Computed elastic constant C44 and bulk modulus: crystals of three elements

PET-OMat-S calculations in UPET 0.3.1 give the elastic constant C44 and bulk modulus shown below for 12 crystals of three elements. The mean atomic mass is not a calculated result but follows from the formula.

```
crystal,structure,mean atomic mass (u),C44 (GPa),bulk modulus (GPa)
NiRhPb4,I422,165.1,15,69
AgAu2Sb,P-6m2,155.9,25,84
La2ZnAg,P4/mmm,112.8,26,45
AlIn7P8,P-42m,67.4,44,61
ScGa2N3,P3m1,37.7,46,149
Hf2NCl,P-6m2,101.6,49,125
HfNiPb,half-Heusler,148.1,59,119
ZnAl3C3,R3m,26.1,67,147
AlPtW6,P-4m2,165.6,73,260
TiV3Cr8,P-4m2,51.4,76,204
Ti2RuSi2,P4/mbm,50.6,106,168
Zr3CN2,I4/mmm,52.3,131,232
```

Of all entries, Zr3CN2 has the highest elastic constant C44, at 131 GPa, and NiRhPb4 the lowest, at 15 GPa. A higher bulk modulus mostly goes with a higher elastic constant C44. An exception: NiRhPb4 has the higher bulk modulus (69 GPa against 45 GPa for La2ZnAg) but a lower elastic constant C44 (15 GPa against 26 GPa).